# Crystals of space group P3m1 that contain lead, with calculated density of states near the Fermi level and lattice parameter a

The data cover 11 crystals of space group P3m1 that contain lead. Their density of states near the Fermi level and lattice parameter a were computed in GPAW 26.7.0 at the LDA level. Unlike the other columns, the mean atomic mass is fixed by the formula.

```
crystal    mean atomic mass (u)  DOS within 0.2 eV of the Fermi level (states/eV per atom)   a (Å)
GePbTeC                   104.9                                                       0.23  3.2569
Ge2PbC3                    64.7                                                       0.16  3.3512
Ge3Pb                     106.3                                                       0.18  4.1630
GePbSeC                    92.7                                                       0.35  3.2038
Si3Sn2Pb3                 117.9                                                       0.13  4.3576
SiPbAs2                    96.3                                                       0.36  4.3355
SiGe3Pb2                  110.1                                                       0.13  4.2350
GeSnPb2C2                 105.0                                                       0.40  3.5067
Ge6SnPb                    95.2                                                       0.13  4.1430
GePbCS                     81.0                                                       0.47  3.1932
Ge2PbC                     91.1                                                       0.47  3.2025
```

The lattice parameter a ranges from 3.1932 Å for GePbCS to 4.3576 Å for Si3Sn2Pb3. As a rule, a higher mean atomic mass comes with a larger lattice parameter a. The trend is clear but not strict. GePbTeC and Ge6SnPb go against this tendency. GePbTeC has the higher mean atomic mass of the two (104.9 u against 95.2 u). Yet its lattice parameter a is smaller (3.2569 Å against 4.1430 Å).

The calculations cover crystals that may never have been made. Some of them exist only on paper.